# Point defects in crystals that contain oxygen, with calculated maximum atomic spin moment and gap between filled and empty levels

The table below lists maximum atomic spin moment and gap between filled and empty levels for 16 point defects in crystals that contain oxygen, calculated with BLYP in SIESTA 5.4.2. The structures used were those relaxed previously with PBE, a separate method.

| crystal | crystal structure | defect | max. spin moment of an atom (μB) | gap between filled and empty levels (eV) |
|---|---|---|---|---|
| TiSiO4 | Pmn2_1 | 12.5% As | 0.40 | 0.0 |
| LiMg6GaO8 | P4/mmm | Au-doped, cell of 32 atoms | 0.46 | 0.0 |
| Al2O3 | C2/m | H interstitial, cell of 31 atoms | 0.51 | 1.3 |
| LaClO | P4/nmm | As-doped, cell of 24 atoms | 0.51 | 0.2 |
| Sc2AlInO6 | R3 | Sc vacancy (site 2 of 2), cell of 39 atoms | 0.53 | 0.3 |
| Na2ZnGeO4 | C2/m | Cu-doped, cell of 32 atoms | 0.55 | 0.6 |
| ZrHfO4 | I4_1/a | Hf vacancy, cell of 23 atoms | 0.59 | 0.0 |
| Y2TaNbO8 | C2 | Hf-doped, cell of 24 atoms | 0.68 | 0.1 |
| TiO2 | C2/m | 6.25% N | 0.76 | 0.6 |
| TaInSi2O8 | I-4m2 | Si vacancy (site 2 of 2), cell of 35 atoms | 0.77 | 0.0 |
| Li2TaNbO6 | R3 | Nb vacancy, cell of 39 atoms | 0.95 | 0.0 |
| LiNbGeO5 | Pnma | Li-on-Nb antisite, cell of 32 atoms | 1.30 | 0.0 |
| InCuO2 | R-3m | Co-doped, cell of 28 atoms | 2.77 | 0.1 |
| SrFe2P4O14 | P-1 | Ge-doped, cell of 42 atoms | 3.99 | 0.0 |
| ScFeO3 | R32 | Pt-doped, cell of 40 atoms | 4.03 | 0.0 |
| Ba2MnO3 | C2/c | Cr-doped, cell of 24 atoms | 4.20 | 0.4 |

No clear connection between the maximum atomic spin moment and the gap between filled and empty levels is apparent in these data.